### Density and volume per atom of crystals that contain gold

For 11 crystals that contain gold, the density and volume per atom were calculated with revPBE using GPAW 26.7.0 and are given below. The mean atomic mass is not a result of the calculations but follows from the chemical formula.

| crystal | structure | density (g/cm³) | mean atomic mass (u) | volume per atom (Å³) |
|---|---|---|---|---|
| MgAu2C2 | P-3m1 | 9.92 | 88.5 | 14.8 |
| Ni2AuSn | F-43m | 11.55 | 108.3 | 15.6 |
| InAuPtSn | F-43m | 12.58 | 156.4 | 20.6 |
| Au2Bi | cubic Laves | 14.76 | 201.0 | 22.6 |
| ScAuGe | P6_3mc | 8.97 | 104.9 | 19.4 |
| CoAuSe2 | R3m | 7.73 | 103.5 | 22.2 |
| CuAuPtSn | F-43m | 13.78 | 143.6 | 17.3 |
| NaAu2 | cubic Laves | 10.65 | 139.0 | 21.7 |
| LaAl3Au | I4mm | 6.45 | 83.4 | 21.5 |
| ScAlAu | P6_3mc | 7.83 | 89.6 | 19.0 |
| ScAuF4 | R-3m | 6.02 | 53.0 | 14.6 |

Crystals with a higher density tend to have a higher mean atomic mass as well. One departure is seen for MgAu2C2, whose density of 9.92 g/cm³ is higher than the 7.73 g/cm³ of CoAuSe2, while its mean atomic mass of 88.5 u is lower than the 103.5 u of CoAuSe2. CoAuSe2 has the heavier atoms, yet it is less dense than MgAu2C2. The reason is the volume per atom, which is 22.2 Å³ for CoAuSe2 and 14.8 Å³ for MgAu2C2.